The table lists the band gap and electron affinity of 8 films that contain oxygen, calculated with vdW-DF-C09 in SIESTA. Crystal structures were taken from earlier r2SCAN relaxations.

| crystal | crystal structure | film | band gap (eV) | electron affinity (eV) |
|---|---|---|---|---|
| CaLaAlO4(100) | I4mm | 5.6 Å | 2.19 | 1.69 |
| HfSiO4(110) | I4_1/amd | 7.0 Å | 4.23 | 3.57 |
| TaAlO4(110) | I4_1md | 4.6 Å | 3.94 | 4.09 |
| MgO(11-20) | wurtzite | 8.3 Å | 3.11 | 2.28 |
| SrHfO3(100) | Pnma | 5.8 Å | 3.35 | 1.30 |
| LiInSi2O6(001) | C2/c | 5.1 Å | 1.14 | 4.87 |
| Y2HfO5(001) | Cmcm | 5.4 Å | 2.79 | 1.12 |
| HfSnO4(010) | Pnc2 | 7.3 Å | 2.31 | 5.30 |

No clear trend connects band gap with electron affinity in this set. Values of band gap range from 1.14 eV for LiInSi2O6(001) to 4.23 eV for HfSiO4(110).